Table of effective electron mass, volume per atom and minimum direct gap for crystals of space group P-3m1

This table gathers calculated effective electron mass, volume per atom and minimum direct gap for 9 crystals of space group P-3m1. The calculations were done in CP2K 2026.2 with rev-vdW-DF2.

```
crystal	electron mass (mₑ)	volume per atom (Å³)	minimum direct gap (eV)
Sr2Bi2Se5	0.183	30.35	0.58
CaZn2P2	0.313	19.24	0.94
ScAgSe2	0.514	21.77	1.17
CaMg2Sb2	0.268	29.05	1.26
ZrSn2S6	0.579	22.94	1.41
ZrHf2S6	0.602	21.68	1.49
Ag2PtF6	1.248	13.26	1.95
Cs2PtF6	3.529	18.97	2.62
KNaCl2	0.419	26.32	4.86
```

On the whole, the volume per atom goes down as the effective electron mass goes up: where the effective electron mass is larger, the volume per atom tends to be smaller. The tendency does not hold everywhere. Compare ZrSn2S6 and CaZn2P2: the effective electron mass is 0.579 mₑ for ZrSn2S6 and 0.313 mₑ for CaZn2P2, while the volume per atom is 22.94 Å³ for ZrSn2S6 and 19.24 Å³ for CaZn2P2, so the volume per atom of ZrSn2S6 is larger. The volume per atom spans from 13.26 Å³ for Ag2PtF6 to 30.35 Å³ for Sr2Bi2Se5.